Calculated band gap, minimum optical phonon frequency, density and formation energy for crystals of three elements

The table below lists the band gap, minimum optical phonon frequency, density and formation energy of 12 crystals of three elements, all calculated with N12 in VASP.

```
crystal   structure  band gap (eV)  min. optical phonon at Γ (cm⁻¹)  density (g/cm³)  formation energy (eV/atom)
MgZnS2         R-3m           2.09                            81.75            2.872                       -0.74
Al3As2P        Imm2           1.48                            97.60            3.389                       -0.39
Al3SbAs2       Imm2           1.07                            74.95            4.025                       -0.20
Al3BiAs2       Imm2           0.57                            57.23            4.855                       -0.09
MgHgS2         R-3m           1.69                            80.74            5.080                       -0.62
BaZn3O4        Cmmm           0.64                           -67.42            5.346                       -1.51
BeCu3O4       P-43m           0.00                            77.59            5.569                       -0.93
InCuSe2        P3m1           0.00                            22.92            5.719                       -0.32
InCuSe2       I-42d           0.00                            61.49            5.740                       -0.38
BeCu3Te4      P-43m           0.00                            60.60            6.181                       -0.03
As2SeO2      I4/mmm           0.00                          -213.73            6.288                       -0.48
LuAuO2     P6_3/mmc           2.55                            13.44           10.798                       -2.17
```

Now compare minimum optical phonon frequency with density. On the whole, the crystals with a higher minimum optical phonon frequency are the ones whose density is lower. An exception appears with BeCu3Te4 and BaZn3O4. Although BeCu3Te4 has the higher minimum optical phonon frequency (60.60 cm⁻¹ against -67.42 cm⁻¹), its density of 6.181 g/cm³ is higher than the 5.346 g/cm³ of BaZn3O4. Among the crystals, 4 contain oxygen. Their minimum optical phonon frequency averages -47.53 cm⁻¹, and that of the other crystals averages 67.16 cm⁻¹. Look at the signs in the phonon table. Any negative entry is how an imaginary frequency is written, and an imaginary frequency tells us the structure is not stable in this form.